This entry collects ionisation energy and electron affinity of 11 single layers that contain oxygen, each obtained with HSE06 in VASP. Structures used here come from an earlier relaxation with PBE.

| crystal | ionisation energy (eV) | electron affinity (eV) |
|---|---|---|
| CaO | 4.80 | 1.2 |
| Y2Se2O | 5.13 | 4.3 |
| GePbO2 | 5.16 | 1.9 |
| Bi4Te3O3 | 5.63 | 4.6 |
| TaIBrO | 5.78 | 3.9 |
| NbIBrO | 6.06 | 4.1 |
| WO2 | 7.03 | 5.1 |
| PtO2 | 8.38 | 5.1 |
| Mn2CrO6 | 9.25 | 7.2 |
| TiO2 | 9.37 | 5.1 |
| SnO2 | 9.61 | 5.4 |

The electron affinity of Mn2CrO6, 7.2 eV, is the largest electron affinity listed, while that of CaO, 1.2 eV, is the smallest electron affinity. Crystals with a larger electron affinity mostly have a higher ionisation energy as well, though not without exception. Compare Y2Se2O with TaIBrO: the electron affinity is 4.3 eV against 3.9 eV, while the ionisation energy is 5.13 eV against 5.78 eV, so the ionisation energy of Y2Se2O is lower despite its larger electron affinity. The comparison of Bi4Te3O3 with NbIBrO gives one more exception. Although Bi4Te3O3 has the larger electron affinity of the two, 4.6 eV against 4.1 eV, its ionisation energy of 5.63 eV is lower than the 6.06 eV found for NbIBrO.